Table of density and mean nearest-neighbour distance for crystals of two elements

I calculated the density and mean nearest-neighbour distance of 10 crystals of two elements with r2SCAN+rVV10 in VASP, and the table below lists the results.

| crystal | structure | density (g/cm³) | mean nearest-neighbour distance (Å) |
|---|---|---|---|
| Ni3S2 | R32 | 6.15 | 2.23 |
| SiGe3 | Imm2 | 4.68 | 2.39 |
| PdP2 | I4/mmm | 6.14 | 2.46 |
| VCr | CsCl type | 7.09 | 2.50 |
| CuPd | CsCl type | 10.75 | 2.57 |
| NiW | P4/mmm | 15.43 | 2.64 |
| AsI3 | R-3 | 4.99 | 2.70 |
| BiAs | R3m | 8.42 | 2.82 |
| Mg2Sn | antifluorite | 3.61 | 2.92 |
| SnPb | P3m1 | 8.44 | 3.05 |

The density and the mean nearest-neighbour distance appear unrelated here.